Crystals with the wurtzite structure: minimum direct gap, lattice parameter c and Young's modulus

The 6 crystals with the wurtzite structure in the table below were treated with PBEsol in CP2K, and their calculated minimum direct gap, lattice parameter c and Young's modulus are listed.

| crystal | minimum direct gap (eV) | c (Å) | Young's modulus (GPa) |
|---|---|---|---|
| AlAs | 1.608 | 6.64 | 94.45 |
| GaAs | 0.185 | 6.63 | 100.12 |
| BN | 8.129 | 4.22 | 862.27 |
| BAs | 2.080 | 5.60 | 287.83 |
| CdS | 1.036 | 6.74 | 47.12 |
| BP | 2.719 | 5.28 | 370.82 |

Of the crystals considered, BN has the highest Young's modulus, at 862.27 GPa, whereas CdS, at 47.12 GPa, has the lowest. Without exception, the crystal ranked highest by lattice parameter c is ranked lowest by Young's modulus, and the order is inverted throughout.